Using r2SCAN+rVV10 in the unnamed code, we calculated the minimum direct gap, minimum optical phonon frequency and maximum zone-centre phonon frequency without LO shift of 10 crystals of space group C2/m, and the results are listed below.

| crystal | minimum direct gap (eV) | min. optical phonon at Γ (cm⁻¹) | max. phonon at Γ, no LO shift (cm⁻¹) |
|---|---|---|---|
| Al2O3 | 5.9 | 198.5 | 848 |
| Sr2SiN2Cl2 | 3.6 | 92.5 | 1286 |
| Ba2SiN2Cl2 | 3.4 | 71.3 | 1273 |
| In2Ge2O7 | 2.8 | -38.8 | 1025 |
| InS | 1.9 | 63.5 | 302 |
| PbSbS2Br | 1.6 | 15.8 | 297 |
| Lu2Pb2O7 | 1.6 | -137.7 | 813 |
| As2S3 | 1.1 | 58.6 | 355 |
| As2Se3 | 0.8 | 45.1 | 251 |
| As2Te3 | 0.6 | 38.6 | 203 |

In most cases, the crystals with a larger minimum direct gap also show a higher maximum zone-centre phonon frequency without LO shift. Counterexample: Al2O3, minimum direct gap 5.9 eV, maximum zone-centre phonon frequency without LO shift 848 cm⁻¹, against Ba2SiN2Cl2, minimum direct gap 3.4 eV, maximum zone-centre phonon frequency without LO shift 1273 cm⁻¹. The minimum direct gap is larger for Al2O3, the maximum zone-centre phonon frequency without LO shift lower. Splitting the table, the 3 entries that contain arsenic come out at a mean minimum direct gap of 0.8 eV, compared with 3.0 eV for the remainder. In the series As2S3 1.1 eV, As2Se3 0.8 eV, As2Te3 0.6 eV, only one element changes, moving down its group, and the minimum direct gap falls at every step.

A quick reading guide for the phonon table: frequencies listed as negative are imaginary, and any imaginary frequency shows that the structure is unstable in this form.